Maximum gap near the Fermi level, change in volume per atom and distance to the site's neighbours for point defects in crystals that contain lead

The maximum gap near the Fermi level, change in volume per atom and distance to the site's neighbours below were calculated for 12 point defects in crystals that contain lead with r2SCAN, using VASP 6.6.1.

| crystal | crystal structure | defect | max. gap near the Fermi level (eV) | change in volume (%) | mean distance to neighbours (Å) |
|---|---|---|---|---|---|
| Sn2PbTeSe2 | P2_1 | Bi-doped, cell of 24 atoms | 0.4 | 1.07 | 3.219 |
| Pb4Se3S | P4/mmm | Cl-doped, cell of 32 atoms | 0.4 | 0.32 | 3.173 |
| PbTe | rock salt | Lu-doped, cell of 32 atoms | 1.2 | -0.72 | 3.103 |
| Pb2SeS | P4/nmm | 12.5% P | 0.4 | -0.88 | 2.934 |
| PbS | rock salt | Ni-doped, cell of 32 atoms | 0.4 | -0.61 | 2.926 |
| Pb3Se2S | I4/mmm | P-doped, cell of 30 atoms | 0.5 | -1.44 | 2.922 |
| SnPb4S5 | Immm | 12.5% Li | 0.4 | -4.23 | 2.860 |
| K2Ge2Pb2O7 | P-3 | Ba-doped, cell of 39 atoms | 3.4 | -1.55 | 2.762 |
| ZrTiPb2O6 | I4mm | 16.7% F | 2.9 | 5.45 | 2.317 |
| Pb3O4 | Pbam | In-doped, cell of 28 atoms | 1.1 | -2.58 | 2.214 |
| Si2PbC3 | P3m1 | Ga-doped, cell of 36 atoms | 0.4 | 0.90 | 2.080 |
| PbTiO3 | P4mm | 25% Sc | 2.4 | 2.52 | 2.058 |

Sorting by maximum gap near the Fermi level leaves the change in volume per atom without a clear pattern. The change in volume per atom is largest for ZrTiPb2O6 with 16.7% F, at 5.45 %, and smallest for SnPb4S5 with 12.5% Li, at -4.23 %.